We look at 15 crystals that contain silicon. Their effective electron mass and density were calculated with PBE+D3. The code was SIESTA. Note on the mass column: it is taken from the formula, not from the calculations.

```
crystal,structure,electron mass (mₑ),density (g/cm³),mean atomic mass (u)
SiCO4,C222_1,0.774,2.9,17.35
Si3N4,Fd-3m,0.377,4.0,20.04
SiC,R3m,0.519,3.2,20.05
MgZnSiO4,Imma,0.318,4.4,25.97
Li2CdSiO4,C222_1,0.472,3.8,27.30
Si3SnO8,P2,0.345,5.1,27.58
MgZnSiGeO6,R3,0.322,4.9,28.64
SiS2,Ibam,0.938,2.1,30.74
Al2In2SiO8,C2/m,0.317,5.0,33.82
SiGe2SnO8,P2,0.216,5.9,35.00
Si2SnS3O3,P1,0.516,3.1,35.45
Mg2SiSnP4,I-4,0.476,2.9,39.91
Si2SnS6,C2,0.487,2.9,40.80
Si3GeAs4O2,P1,0.322,4.0,48.86
SiGeAs2O,P2_1,0.312,4.3,53.31
```

As a rule, a larger effective electron mass comes with a lower density. The rule is not strict. The tendency does not hold for Si3SnO8 and SiGeAs2O. The effective electron mass is 0.345 mₑ for Si3SnO8 and 0.312 mₑ for SiGeAs2O. The density is 5.1 g/cm³ for Si3SnO8 and 4.3 g/cm³ for SiGeAs2O, so higher for Si3SnO8. SiC and Mg2SiSnP4 are another exception. The effective electron mass of SiC is larger, 0.519 mₑ against 0.476 mₑ. Yet its density is higher: 3.2 g/cm³ against 2.9 g/cm³. The largest effective electron mass in the table belongs to SiS2. The smallest belongs to SiGe2SnO8.